Band gap and effective hole mass of crystals that contain silicon from calculation

Using TPSS in VASP, we calculated the band gap and effective hole mass of 11 crystals that contain silicon, which the table below summarizes. Structural relaxation had been carried out with r2SCAN before the present calculations.

| crystal | band gap (eV) | hole mass (mₑ) |
|---|---|---|
| Si4GeC (C222_1) | 0.4 | 0.363 |
| Si7SnC8 (Cm) | 1.6 | 0.682 |
| Si7GeC8 (Cm) | 2.1 | 0.700 |
| Si4Se7S (C2) | 2.7 | 1.042 |
| SiGeO4 (I4_1md) | 3.4 | 1.246 |
| Si2GeSnO8 (Imm2) | 2.9 | 1.321 |
| SnSiO4 (I4_1md) | 2.7 | 1.377 |
| MgSiP2O8 (Amm2) | 3.8 | 2.402 |
| Mg4TiSiO8 (P3m1) | 4.6 | 2.971 |
| Mg4SiGeO8 (P3m1) | 4.2 | 3.688 |
| Mg2SiGeO6 (Cc) | 3.9 | 3.777 |

Crystals with a larger effective hole mass tend to have a larger band gap as well. Compared with SiGeO4, SnSiO4 has a larger effective hole mass (1.377 mₑ against 1.246 mₑ) but a smaller band gap (2.7 eV against 3.4 eV), contrary to the trend. The effective hole mass spans from 0.363 mₑ for Si4GeC to 3.777 mₑ for Mg2SiGeO6.